Band gaps for a set of crystals that contain gallium

For 9 crystals that contain gallium, the band gaps were calculated with PBE0, using the unnamed code, and are given in the following table. Mean atomic masses are included for reference. They are fixed by the formula and are not calculated quantities.

```
crystal     structure  mean atomic mass (u)  band gap (eV)
Al2GaP3          P3m1                    36           2.91
Ga2O3            C2/m                    37           4.88
GaAlP2          P-4m2                    40           2.96
GaN       zinc blende                    42           3.70
GaAl3As4         Amm2                    56           2.62
GaAlAs2           R3m                    62           2.32
GaIn3P4         P-4m2                    67           2.17
GaGeTe           R-3m                    90           1.52
TlGaSe2          C2/c                   108           2.45
```

A larger band gap goes, as a rule, with a lower mean atomic mass. A counterexample is provided by GaN and Al2GaP3. The band gap is 3.70 eV for GaN and 2.91 eV for Al2GaP3, so that of GaN is larger. The mean atomic mass is 42 u for GaN and 36 u for Al2GaP3, so that of GaN is higher.